Calculations with LDA in SIESTA provided the minimum direct gap, effective hole mass and density of 8 crystals of space group C2/m, which are listed in the table below.

| crystal | minimum direct gap (eV) | hole mass (mₑ) | density (g/cm³) |
|---|---|---|---|
| TiO2 | 3.0 | 3.71 | 3.8 |
| Mg5ZnO6 | 4.1 | 1.66 | 4.3 |
| Sc4InN5 | 1.3 | 0.51 | 5.4 |
| YAl2GaN4 | 1.9 | 0.47 | 5.6 |
| Sr2HfSnO6 | 4.1 | 2.12 | 7.2 |
| GeSnBi4Te8 | 0.3 | 0.05 | 7.6 |
| AlIn3N4 | 1.3 | 0.85 | 7.7 |
| W2TeS3 | 1.3 | 0.75 | 8.7 |

The largest effective hole mass in the table belongs to TiO2 (3.71 mₑ), the smallest to GeSnBi4Te8 (0.05 mₑ). The minimum direct gap and the effective hole mass tend to rise together: where the minimum direct gap is larger, the effective hole mass is mostly larger too. The trend does not hold for YAl2GaN4 and AlIn3N4. Although the minimum direct gap of YAl2GaN4 is larger, at 1.9 eV compared with 1.3 eV, its effective hole mass is smaller: 0.47 mₑ against 0.85 mₑ. Of the crystals in the table, 3 contain oxygen. Their mean effective hole mass is 2.50 mₑ, against 0.53 mₑ for the others.